Sulfur vacancies compared by outward shift of the neighbours, maximum shift of a host atom, defect formation energy and density of states near the Fermi level

Calculated values only: outward shift of the neighbours, maximum shift of a host atom, defect formation energy and density of states near the Fermi level of 12 sulfur vacancies, obtained with VASP 6.6.1 at the r2SCAN+D3(BJ) level.

| crystal | crystal structure | defect | mean outward shift of neighbours (Å) | max. shift of a host atom (Å) | defect formation energy (eV) | DOS within 0.4 eV of the Fermi level (states/eV per atom) |
|---|---|---|---|---|---|---|
| TaWSe2S2 | P3m1 | S vacancy (next to 3 W), cell of 23 atoms | −0.036 | 0.04 | 4.023 | 0.377 |
| TaWSe3S | P3m1 | S vacancy, cell of 23 atoms | −0.027 | 0.04 | 4.130 | 0.382 |
| NbMo3S8 | Pmm2 | S vacancy (site 4 of 4), cell of 23 atoms | −0.016 | 0.05 | 3.519 | 0.307 |
| NbW3SeS7 | P3m1 | S vacancy (site 3 of 7), cell of 35 atoms | −0.033 | 0.06 | 3.721 | 0.210 |
| ReMo3S8 | Pmm2 | S vacancy (site 4 of 4), cell of 23 atoms | 0.055 | 0.17 | 1.970 | 0.189 |
| W3MoTe4S4 | Pm | S vacancy (site 1 of 4), cell of 23 atoms | 0.101 | 0.17 | 2.432 | 0.281 |
| Pt2Se3S | P3m1 | S vacancy, cell of 23 atoms | 0.084 | 0.19 | 2.151 | 0.270 |
| Pt3Se4S2 | P3m1 | S vacancy (site 1 of 2), cell of 35 atoms | 0.089 | 0.21 | 2.083 | 0.205 |
| HfTiSe2S2 | Pm | S vacancy (next to 1 Hf and 2 Ti), cell of 23 atoms | 0.376 | 0.40 | 2.879 | 0.406 |
| TaMoSe2S2 | P-6m2 | S vacancy, cell of 23 atoms | 0.180 | 0.44 | 3.024 | 0.193 |
| TiWSe2S2 | P-6m2 | S vacancy, cell of 23 atoms | 0.265 | 0.91 | 1.503 | 0.241 |
| TiMoTe2S2 | P-6m2 | S vacancy, cell of 23 atoms | 0.297 | 1.40 | 1.131 | 0.433 |

Sorting by outward shift of the neighbours puts the crystals roughly, but not strictly, in order of rising maximum shift of a host atom. Compare the S vacancy in HfTiSe2S2 with the S vacancy in TiWSe2S2. The outward shift of the neighbours of the S vacancy in HfTiSe2S2 is 0.376 Å, that of the S vacancy in TiWSe2S2 0.265 Å, and yet the maximum shift of a host atom of the S vacancy in HfTiSe2S2 (0.40 Å) is smaller than that of the S vacancy in TiWSe2S2 (0.91 Å). Mean maximum shift of a host atom: 0.90 Å for the 3 crystals that contain titanium, 0.15 Å for all others.

For these neutral defects, energies are taken with atoms exchanged with the pure elements.